**Results for crystals of space group R-3m that contain oxygen: band gap, formation energy, net spin moment per atom and volume per atom**

The table lists the band gap, formation energy, net spin moment per atom and volume per atom of 9 crystals of space group R-3m that contain oxygen, as calculated with PBE in SIESTA.

```
crystal     band gap (eV)  formation energy (eV/atom)  net moment per atom (μB)  volume per atom (Å³)
Co2SO               0.000                     -0.3117                      0.00                 11.32
Fe2SO               0.000                     -0.5668                      0.00                 11.91
Mn2SO               0.608                     -1.0151                      0.00                 13.65
FeO                 0.000                     -1.0179                      0.00                  9.83
ZnCoO2              0.000                     -1.0329                      0.75                  9.82
Li3Ni3CuO8          0.000                     -1.1304                      0.26                  9.26
Li3MnNi3O8          0.000                     -1.4912                      0.40                  9.27
Li3VNi3O8           0.000                     -1.5544                      0.27                  9.44
Li3AlNi3O8          0.000                     -1.6450                      0.13                  9.11
```

Among these crystals, the formation energy of Co2SO is the highest, at -0.3117 eV/atom. That of Li3AlNi3O8 is the lowest, at -1.6450 eV/atom. In most cases, the crystals with a higher formation energy are also those with a larger volume per atom. An exception is found in Co2SO and Mn2SO: although the formation energy of Co2SO is higher (-0.3117 eV/atom against -1.0151 eV/atom), its volume per atom is smaller than that of Mn2SO (11.32 Å³ against 13.65 Å³). Averaged over the 3 crystals that contain sulfur, the formation energy is -0.6312 eV/atom. For the remaining crystals the mean is -1.3120 eV/atom. For Mn2SO and FeO, the formation energy is nearly equal (-1.0151 eV/atom and -1.0179 eV/atom), while the volume per atom differs markedly (13.65 Å³ and 9.83 Å³).